**Calculated values of minimum direct gaps: crystals of three elements**

The following values of minimum direct gaps for 9 crystals of three elements are calculated, not measured. The calculations used LDA as implemented in VASP. These calculations start from structures that had already been relaxed with HSE06. The mean atomic mass is not a calculated result but follows directly from the formula.

```
crystal   structure  mean atomic mass (u)  minimum direct gap (eV)
NbBiO4       I4_1/a                  61.0                     3.12
MgCd2S3        Immm                  57.6                     0.49
HfGeO4       I4_1/a                  52.5                     4.37
Nb6PbO16       Amm2                  44.4                     2.31
K2MoO4       spinel                  34.0                     4.73
YVO4       I4_1/amd                  34.0                     2.90
Ca2Ge3O8       C2/m                  32.8                     3.54
AlCuO2     P6_3/mmc                  30.6                     2.58
ScBN2          P3m1                  20.9                     2.05
```

In terms of minimum direct gap, K2MoO4 comes top with 4.73 eV and MgCd2S3 bottom with 0.49 eV. Knowing the mean atomic mass of a crystal in this set gives little indication of its minimum direct gap.